**Summary of elastic constant C12 and elastic constant C33 for crystals of space group R3**

Listed here are 11 crystals of space group R3 with their elastic constant C12 and elastic constant C33, all calculated at the MACE-MPA-0 level using MACE.

| crystal | C12 (GPa) | C33 (GPa) |
|---|---|---|
| Sc2GaInSe6 | 51.41 | 77.14 |
| Ti2GaCuS6 | 57.32 | 119.07 |
| LiHf2BiO6 | 75.77 | 151.34 |
| YAlGaBiO6 | 134.45 | 172.39 |
| AlInSn2O6 | 126.97 | 181.92 |
| Cd2SiSnO6 | 130.59 | 188.13 |
| Li2VOsO6 | 78.78 | 196.98 |
| Y2ScGaO6 | 135.96 | 204.83 |
| Sc2FeBiO6 | 135.35 | 210.73 |
| Al2GeSnO6 | 146.67 | 213.73 |
| Ru8Si7Ge | 112.99 | 367.54 |

The elastic constant C33 ranges from 77.14 GPa for Sc2GaInSe6 to 367.54 GPa for Ru8Si7Ge. In most cases a crystal with a higher elastic constant C12 also has a higher elastic constant C33. The tendency does not hold for YAlGaBiO6 against Li2VOsO6: the elastic constant C12 is higher for YAlGaBiO6 (134.45 GPa against 78.78 GPa), whereas its elastic constant C33 is lower (172.39 GPa against 196.98 GPa). Likewise, Y2ScGaO6 has a higher elastic constant C12 than Ru8Si7Ge (135.96 GPa and 112.99 GPa respectively), although the elastic constant C33 of Y2ScGaO6, 204.83 GPa, is lower than that of Ru8Si7Ge, 367.54 GPa. Bear in mind that some of these crystals exist only on paper, and calculations of this kind do not tell us which can be made.